# Tabulated minimum direct gap and mean nearest-neighbour distance of sheets that contain selenium

This table collects the minimum direct gap and mean nearest-neighbour distance of 14 sheets that contain selenium. Each value was calculated in GPAW with PBE.

| crystal | minimum direct gap (eV) | mean nearest-neighbour distance (Å) |
|---|---|---|
| In6Se5S | 1.6 | 2.643 |
| Ge3SeS5 | 0.3 | 2.438 |
| ZrHf2SeS5 | 1.1 | 2.568 |
| In2Se3 | 0.7 | 2.734 |
| GaSnSbSe4 | 0.6 | 2.792 |
| Ga6TeSe3S2 | 2.0 | 2.463 |
| ZnPt3Se4 | 0.3 | 2.472 |
| Bi4SeS5 | 1.3 | 2.629 |
| ScSnSbSe4 | 0.9 | 2.813 |
| Zr2PtSnSe8 | 0.4 | 2.612 |
| AlGa2Sb3Se9 | 0.8 | 2.664 |
| Mg2SnTeSe6 | 1.0 | 2.614 |
| GeSnTeSe | 1.0 | 2.716 |
| Y2Se3 | 2.5 | 2.811 |

Here the mean nearest-neighbour distance varies without clear regard to the minimum direct gap.